Crystals that contain sulfur compared by formation energy, density and volume per atom

Each row of the table belongs to one of 9 crystals that contain sulfur and gives formation energy, density and volume per atom, calculated with PET-MAD-S 1.6 in UPET.

| crystal | structure | formation energy (eV/atom) | density (g/cm³) | volume per atom (Å³) |
|---|---|---|---|---|
| AlGaS3 | Cm | -0.9960 | 3.36 | 19.1 |
| Cu2ZnSnS4 | Ama2 | -0.5131 | 4.56 | 20.0 |
| AlPb2PS6 | Fm-3m | -0.2766 | 5.45 | 20.2 |
| CaMgS2 | Imma | -2.0515 | 2.61 | 20.4 |
| MgZnS2 | P3m1 | -1.3310 | 3.02 | 21.2 |
| NaLiAl2S4 | P3m1 | -1.2559 | 2.05 | 21.5 |
| SiS2 | I-42d | -0.7691 | 2.28 | 22.4 |
| SrMgS2 | P4/mmm | -1.9138 | 3.15 | 23.2 |
| Ge2Sn2Te3S | Pmmm | -0.1362 | 5.96 | 27.8 |

Ge2Sn2Te3S shows the highest formation energy here (-0.1362 eV/atom), CaMgS2 the lowest (-2.0515 eV/atom). A tendency is clear: where the density is higher, the formation energy is mostly higher too.

SrMgS2 runs against this: its density is higher than that of SiS2 (3.15 g/cm³ against 2.28 g/cm³), yet its formation energy, -1.9138 eV/atom, is lower than the -0.7691 eV/atom of SiS2. Comparing CaMgS2 with NaLiAl2S4 gives a further exception: the density is higher for CaMgS2 (2.61 g/cm³) than for NaLiAl2S4 (2.05 g/cm³), but the formation energy is lower for CaMgS2 (-2.0515 eV/atom) than for NaLiAl2S4 (-1.2559 eV/atom). Taking the 3 crystals that contain magnesium as one group, their mean formation energy is -1.7654 eV/atom, against -0.6578 eV/atom for the rest.